## Crystals of space group Cmm2 that contain tin: lattice parameter c, band gap and volume per atom

This table covers 7 crystals of space group Cmm2 that contain tin. Their lattice parameter c, band gap and volume per atom were calculated in GPAW 26.7.0 at the PBE level. The mean atomic mass is not a calculated result but follows from the formula.

```
crystal     c (Å)  band gap (eV)  volume per atom (Å³)  mean atomic mass (u)
ZrSn2Pb3O9   4.22           2.24                 14.40                  72.9
Si3Ge2SnC2   5.37           0.00                 16.70                  46.5
Si2GeSnO8    5.81           2.11                  9.56                  31.3
Si5GeSn2     5.83           0.15                 24.31                  56.3
Si5Sn2Pb     5.98           0.00                 26.21                  73.1
Hf2GeSnO8    6.34           2.29                 12.00                  56.4
ZrHfSn2O8    6.50           2.52                 12.74                  52.9
```

Taken as a group, the 4 crystals that contain oxygen have a mean band gap of 2.29 eV, while the others have one of 0.05 eV. As the band gap rises, the volume per atom mostly drops, though not in every case. ZrHfSn2O8 runs against this trend: its band gap is larger than that of Si2GeSnO8 (2.52 eV against 2.11 eV), yet its volume per atom, at 12.74 Å³, is larger than the 9.56 Å³ of Si2GeSnO8.

Whether every one of these crystals can actually be made is not settled by such calculations. Some of them exist only on paper.